# Computed lattice parameter a, lattice parameter b and density in crystals of space group Pm that contain gallium

Here I collect 8 crystals of space group Pm that contain gallium together with their lattice parameter a, lattice parameter b and density. All values come from my own r2SCAN+D3(BJ) calculations in the unnamed plane-wave code.

```
crystal,a (Å),b (Å),density (g/cm³)
Ga3AlN4,5.12,3.1543,5.498
Zr3TiAl3Ga,5.95,2.9710,5.444
GaIn3S4,6.58,3.7885,4.489
GaIn3Se2S2,6.71,3.8634,4.951
GaIn3Se3S,6.78,3.9133,5.176
GaIn3Se4,6.86,3.9489,5.372
Ga4Te3Se,6.91,4.0007,5.294
Ga2Bi2Te3S3,6.95,3.9328,6.420
```

At one end of the range in lattice parameter b stands Ga4Te3Se with 4.0007 Å, at the other Zr3TiAl3Ga with 2.9710 Å. If I compare two crystals from the table, the one with the larger lattice parameter b more often than not has the larger lattice parameter a. I would point to Ga3AlN4 and Zr3TiAl3Ga as a case that goes against this. Although Ga3AlN4 has the larger lattice parameter b (3.1543 Å, compared with 2.9710 Å), its lattice parameter a (5.12 Å) is smaller than that of Zr3TiAl3Ga (5.95 Å). Of the crystals in the table, 4 contain selenium. Their mean lattice parameter b is 3.9316 Å, against 3.4617 Å for the remaining ones.